The table lists the volume per atom and density of 7 crystals that contain selenium, calculated with PET-MAD-S 1.6 in UPET. The mean atomic mass requires no calculation beyond the formula, so it is not a computed result.

| crystal | mean atomic mass (u) | volume per atom (Å³) | density (g/cm³) |
|---|---|---|---|
| Pb5Te2Se2S (Imm2) | 148 | 31.3 | 7.87 |
| Hg3TeSe2 (P3m1) | 148 | 31.7 | 7.75 |
| Sn2Pb2SeS3 (P4/mmm) | 103 | 26.5 | 6.47 |
| Cd3Hg2Se2S3 (R3m) | 99 | 27.0 | 6.09 |
| In2Se3 (P6_1) | 93 | 29.6 | 5.23 |
| Zn3BeSeS3 (R3m) | 48 | 19.0 | 4.14 |
| MgGeSeC (Pmm2) | 47 | 18.1 | 4.30 |

The mean atomic mass generally follows the volume per atom. A larger volume per atom usually comes with a higher mean atomic mass, though not in every case. In2Se3 and Sn2Pb2SeS3 go against this tendency. The volume per atom of In2Se3 is larger (29.6 Å³ against 26.5 Å³), while its mean atomic mass is lower: 93 u against 103 u. Among these crystals, the volume per atom is largest for Hg3TeSe2 and smallest for MgGeSeC, at 31.7 Å³ and 18.1 Å³ respectively.